# Outward shift of the neighbours, defect formation energy and maximum shift of a host atom of point defects in crystals that contain indium

The table lists outward shift of the neighbours, defect formation energy and maximum shift of a host atom for 8 point defects in crystals that contain indium, calculated with PET-OMat-S in UPET 0.3.1.

| crystal | crystal structure | defect | mean outward shift of neighbours (Å) | defect formation energy (eV) | max. shift of a host atom (Å) |
|---|---|---|---|---|---|
| Sc2InN3 | I4/mmm | Sc vacancy, cell of 29 atoms | 0.2 | 8.566 | 0.200 |
| Al2InN3 | P3m1 | Al vacancy (site 4 of 4), cell of 47 atoms | 0.3 | 7.760 | 0.272 |
| AlIn3N4 | P3m1 | In vacancy (site 2 of 3), cell of 31 atoms | 0.2 | 5.791 | 0.221 |
| AlGaInN3 | P3m1 | In vacancy (site 2 of 2), cell of 35 atoms | 0.1 | 5.463 | 0.189 |
| Al3Ga2InN6 | Cm | N vacancy (site 6 of 6), cell of 35 atoms | 0.0 | 3.292 | 0.337 |
| AlGa3In2N6 | P3m1 | N vacancy (site 3 of 6), cell of 47 atoms | 0.0 | 2.170 | 0.206 |
| Al3In2SbAs4 | Cm | Al vacancy (site 1 of 3), cell of 29 atoms | -0.5 | 1.837 | 2.178 |
| In3SbAsP | P3m1 | P-on-As antisite, cell of 24 atoms | -0.1 | 0.087 | 0.103 |

Where the outward shift of the neighbours is larger, the defect formation energy is usually higher too. The Al vacancy in Al2InN3 does not fit this trend. Its outward shift of the neighbours is larger than that of the Sc vacancy in Sc2InN3 (0.3 Å against 0.2 Å), yet its defect formation energy is lower (7.760 eV against 8.566 eV). Of all crystals here, the Sc vacancy in Sc2InN3 has the highest defect formation energy and the P-on-As antisite in In3SbAsP the lowest. Energies are given for neutral defects, taking the pure elements as the source and sink of atoms.